### A comparison of Poisson's ratio, shear modulus and mean nearest-neighbour distance in crystals that contain aluminium

Calculations with MACE-MPA-0+D3(BJ) in MACE 0.3.16 provided the Poisson's ratio, shear modulus and mean nearest-neighbour distance of 13 crystals that contain aluminium, which are presented in the following table.

```
crystal	Poisson's ratio	shear modulus (GPa)	mean nearest-neighbour distance (Å)
Al6Se5S (Cm)	0.2633	21.76	2.4083
HfTiAl4O10 (Amm2)	0.2845	91.11	1.8672
GaAlAs2 (P-4m2)	0.3078	35.64	2.4534
Al3In2As3P2 (R3m)	0.3276	30.06	2.4549
ZrZnAl2N4 (Pm)	0.3176	70.55	1.9255
AlGaIn3Sb5 (R3m)	0.3201	19.53	2.7203
Al2Ag2SeS3 (C2)	0.3971	13.76	2.3478
HfAl2PbO6 (P4/mmm)	0.2427	110.32	1.9901
AlInO2 (I4mm)	0.3291	40.21	1.9970
Sc3AlGaN5 (I4mm)	0.2334	137.12	2.1332
Al2GaBSb4 (Pm)	0.3242	26.99	2.4770
LaYScAlO6 (R3)	0.2745	89.32	2.0118
Al5GaN6 (R32)	0.2791	117.74	1.8947
```

The Poisson's ratio ranges from 0.2334 for Sc3AlGaN5 to 0.3971 for Al2Ag2SeS3. An inverse relation between Poisson's ratio and shear modulus is apparent. Crystals whose Poisson's ratio is higher generally have a lower shear modulus, though not in every case. ZrZnAl2N4 and Al6Se5S go against this tendency. ZrZnAl2N4 has the higher Poisson's ratio of the two (0.3176 against 0.2633). Yet its shear modulus is higher: 70.55 GPa against 21.76 GPa. Although ZrZnAl2N4 and AlGaIn3Sb5 are close in Poisson's ratio, at 0.3176 and 0.3201, their shear modulus differs markedly, being 70.55 GPa and 19.53 GPa respectively.